For 13 crystals of three elements, the minimum direct gaps were calculated with HSE06@PBE, using GPAW, and the results are collected in the following table. The crystal structures had been relaxed with PBEsol before these calculations were made. The mean atomic mass is not a result of the calculations but follows directly from the chemical formula.

| crystal | structure | minimum direct gap (eV) | mean atomic mass (u) |
|---|---|---|---|
| Al2InN3 | P6_3mc | 2.44 | 35.1 |
| InAsO4 | I4_1/a | 3.22 | 42.3 |
| NaSrSb | P-62m | 1.67 | 77.5 |
| Zn4Te3O | Cm | 1.80 | 82.5 |
| NaNbO3 | R3m | 5.08 | 32.8 |
| Y3InN4 | Cmmm | 2.05 | 54.7 |
| In3AsO6 | R3 | 3.22 | 51.5 |
| NaIF2 | R-3m | 4.14 | 47.0 |
| Zn5Te4Se | I-4 | 2.15 | 91.6 |
| Al7BN8 | P3m1 | 5.40 | 19.5 |
| Ca2ClF3 | R3m | 7.53 | 28.8 |
| Si3SnO8 | Fmm2 | 5.41 | 27.6 |
| AlAsO4 | P3_221 | 6.07 | 27.7 |

- The minimum direct gap ranges from 1.67 eV for NaSrSb to 7.53 eV for Ca2ClF3.
- A tendency can be seen in the table: where the minimum direct gap is larger, the mean atomic mass is usually lower.
- Exceptions do occur. For Ca2ClF3, a minimum direct gap of 7.53 eV is found together with a mean atomic mass of 28.8 u, and for Al7BN8, a minimum direct gap of 5.40 eV together with a mean atomic mass of 19.5 u. Thus Ca2ClF3 has the larger minimum direct gap, but its mean atomic mass is higher.
- A further exception is given by NaIF2 and Al2InN3: NaIF2 has the larger minimum direct gap (4.14 eV against 2.44 eV), yet its mean atomic mass of 47.0 u is higher than the 35.1 u found for Al2InN3.